Below we give the volume per atom, density and density of states near the Fermi level for 7 crystals that contain hydrogen, as calculated with revPBE in GPAW.

```
crystal  structure  volume per atom (Å³)  density (g/cm³)  DOS within 0.2 eV of the Fermi level (states/eV per atom)
VH       rock salt                 7.824            5.513                                                      0.824
TiH2      fluorite                 7.310            3.777                                                      0.590
ZrH       P4_2/mmc                13.241            5.783                                                      0.537
VH2       fluorite                 6.355            4.612                                                      0.508
NbH2      fluorite                 7.927            6.628                                                      0.342
PtH      rock salt                 9.346           17.421                                                      0.274
LuH2      fluorite                10.732            9.128                                                      0.196
```

The density of states near the Fermi level and the density run in opposite directions: where the density of states near the Fermi level is higher, the density is usually lower. Compared with TiH2, VH has a higher density of states near the Fermi level (0.824 states/eV per atom against 0.590 states/eV per atom), yet a higher density (5.513 g/cm³ against 3.777 g/cm³), contrary to the trend. The highest density of states near the Fermi level belongs to VH (0.824 states/eV per atom) and the lowest density of states near the Fermi level to LuH2 (0.196 states/eV per atom).